# Band gaps of crystals of space group Pm

For 15 crystals of space group Pm I calculated the band gaps with mBJ, running the calculations in VASP 6.6.1. The table lists the results. Before these calculations, the crystal structures were relaxed with PBE. Note on the mean atomic mass: it is derived from the formula, not from the calculations.

```
crystal       mean atomic mass (u)  band gap (eV)
Al2GaN3                      27.62            4.1
Sc3GaN4                      32.58            2.2
ZnCd5Se5S                    87.86            1.9
HfSi4GeN8                    33.97            3.8
Zr3HfSi2N8                   44.31            2.8
ZrSi2Ge3N8                   34.10            3.3
GaIn5As6                     91.11            0.3
GaIn5N6                      60.66            0.7
Si5GeN8                      23.22            5.1
GaAl3As4                     56.29            1.8
GaIn5P6                      69.14            1.4
Cd5HgTeSe2S3                 95.36            1.2
Si2GeSnO8                    31.29            3.7
Al2GaBN4                     23.82            4.1
Zr3Si2GeN8                   36.75            2.6
```

Of all the crystals here, Si5GeN8 has the largest band gap (5.1 eV) and GaIn5As6 the smallest band gap (0.3 eV). I see a tendency for crystals with a higher mean atomic mass to have a smaller band gap, with some exceptions. Against this tendency, the band gap of ZnCd5Se5S (1.9 eV) is larger than that of GaIn5N6 (0.7 eV), although ZnCd5Se5S has a higher mean atomic mass (87.86 u against 60.66 u). I see the same kind of exception for Zr3HfSi2N8 and Sc3GaN4. With 44.31 u, Zr3HfSi2N8 has a higher mean atomic mass than Sc3GaN4 with 32.58 u, but its band gap of 2.8 eV is larger than the 2.2 eV of Sc3GaN4. Replacing one element by the next one down its group does not shift the band gap consistently in one direction: GaIn5N6 0.7 eV, GaIn5P6 1.4 eV, GaIn5As6 0.3 eV. I split the table into the 3 crystals that contain indium and the others. The mean band gap is 0.8 eV for the first group and 3.0 eV for the second.